# Tabulated longitudinal speed of sound, elastic constant C12, volume per atom and elastic constant C11 of crystals that contain chromium

Calculations with SevenNet-l3i5 in SevenNet provided the longitudinal speed of sound, elastic constant C12, volume per atom and elastic constant C11 of 13 crystals that contain chromium, which are listed in the table below.

| crystal | structure | longitudinal speed of sound (km/s) | C12 (GPa) | volume per atom (Å³) | C11 (GPa) |
|---|---|---|---|---|---|
| MnCrSe2 | P4/mmm | 3.6 | 39.0 | 19.1 | 77.05 |
| ZrCrSb2 | P-3m1 | 3.8 | 57.8 | 22.7 | 93.13 |
| Hf4CrN5 | I4/m | 5.4 | 221.7 | 11.4 | 339.79 |
| VCr4CuS8 | F-43m | 5.9 | 68.1 | 17.8 | 132.76 |
| CrAlMo | I4mm | 6.0 | 160.1 | 14.0 | 211.83 |
| NbCrWN3 | R32 | 6.1 | 222.5 | 10.0 | 403.33 |
| NbCrN2 | R-3m | 6.2 | 187.9 | 9.7 | 319.05 |
| Cr6FeNi | Pm-3 | 6.5 | 181.3 | 11.5 | 346.94 |
| ZrCrN2 | P-3m1 | 6.5 | 93.0 | 10.7 | 269.34 |
| TaCrC2 | R-3m | 6.7 | 247.8 | 9.9 | 503.45 |
| HfTi4CrN6 | P3m1 | 6.9 | 180.8 | 9.8 | 367.93 |
| TiTa2Cr2C5 | I4/mmm | 7.0 | 235.2 | 10.1 | 470.22 |
| CrMoC2 | R-3m | 7.8 | 263.2 | 9.6 | 462.86 |

Of all entries, CrMoC2 shows the highest elastic constant C12 and MnCrSe2 the lowest, with values of 263.2 GPa and 39.0 GPa. In general, a higher elastic constant C12 goes with a higher elastic constant C11, although the trend is not strict. The comparison of Hf4CrN5 with HfTi4CrN6 departs from the trend: the elastic constant C12 is 221.7 GPa for Hf4CrN5 and 180.8 GPa for HfTi4CrN6, but the elastic constant C11 is 339.79 GPa and 367.93 GPa, so Hf4CrN5 has the lower value. Of the crystals in the table, 3 contain carbon. Their mean elastic constant C12 is 248.7 GPa, against 141.2 GPa for the others.

The calculations say nothing about whether these crystals can all be made. Some of them exist only on paper.